I calculated the densities of states near the Fermi level of 6 crystals that contain platinum with PBE in VASP 6.6.1. The results are in the table. Before these calculations, the structures were relaxed with PBEsol, a different method. The mean atomic masses are taken from the formulas and were not calculated.

| crystal | mean atomic mass (u) | DOS within 0.2 eV of the Fermi level (states/eV per atom) |
|---|---|---|
| Fe2Ni3Pt3 (Pmm2) | 109 | 0.83 |
| YInPt2Bi (P4/nmm) | 161 | 0.57 |
| Pt2Te3Se (Cm) | 142 | 0.38 |
| Cu5Pt (C2/m) | 85 | 0.32 |
| NiPtSiGe (Pmc2_1) | 89 | 0.24 |
| NiPtSi2 (Pmc2_1) | 77 | 0.23 |

- On the whole, the mean atomic mass is higher where the density of states near the Fermi level is higher.
- Fe2Ni3Pt3 and YInPt2Bi go against this. The density of states near the Fermi level of Fe2Ni3Pt3 is higher (0.83 states/eV per atom against 0.57 states/eV per atom), but its mean atomic mass is lower (109 u against 161 u).
- Fe2Ni3Pt3 has the highest density of states near the Fermi level in the table (0.83 states/eV per atom). The lowest density of states near the Fermi level belongs to NiPtSi2 (0.23 states/eV per atom).